### Table of ionisation energy and band gap for films that contain titanium

For this part of the report, 11 films that contain titanium were calculated with PBE in CP2K, and their ionisation energy and band gap are given in the table. For the geometry, structures that had previously been relaxed with PBEsol were used.

| crystal | crystal structure | film | ionisation energy (eV) | band gap (eV) |
|---|---|---|---|---|
| Ti2N2O(110) | Cmc2_1 | 20.5 Å | 4.6 | 2.026 |
| TiWO4(001) | P2_1/c | 9.8 Å | 4.8 | 0.165 |
| TiSiN2O(010) | Cc | 11.6 Å | 5.2 | 1.842 |
| SrTiO3(100) | I4/mcm | 5.5 Å | 5.5 | 3.182 |
| TiAg4S4(100) | I-42m | 5.9 Å | 5.9 | 1.344 |
| KLaTi2O6(100) | I-42m | 8.2 Å | 6.1 | 2.326 |
| MgTi2O5(001) | Cmcm | 10.0 Å | 6.1 | 2.211 |
| Sc2TiSiO7(010) | Cm | 8.7 Å | 6.4 | 3.889 |
| TiO2(001) | Pnma | 9.0 Å | 6.6 | 2.660 |
| HfTiO4(001) | C2/m | 14.5 Å | 6.8 | 2.934 |
| Ti2GeO6(001) | C2 | 11.9 Å | 7.0 | 3.368 |

Crystals with a larger band gap tended to have a higher ionisation energy as well. This did not hold for SrTiO3(100) and KLaTi2O6(100). The band gap of SrTiO3(100) was larger, 3.182 eV against 2.326 eV, yet its ionisation energy was lower, 5.5 eV against 6.1 eV. A second departure from the tendency appeared for Ti2N2O(110) against TiAg4S4(100). The larger band gap belonged to Ti2N2O(110) (2.026 eV, compared with 1.344 eV for TiAg4S4(100)), but the ionisation energy we calculated for Ti2N2O(110) (4.6 eV) is lower than that for TiAg4S4(100) (5.9 eV). The highest ionisation energy in the table was found for Ti2GeO6(001), at 7.0 eV, while the lowest ionisation energy was that of Ti2N2O(110), at 4.6 eV.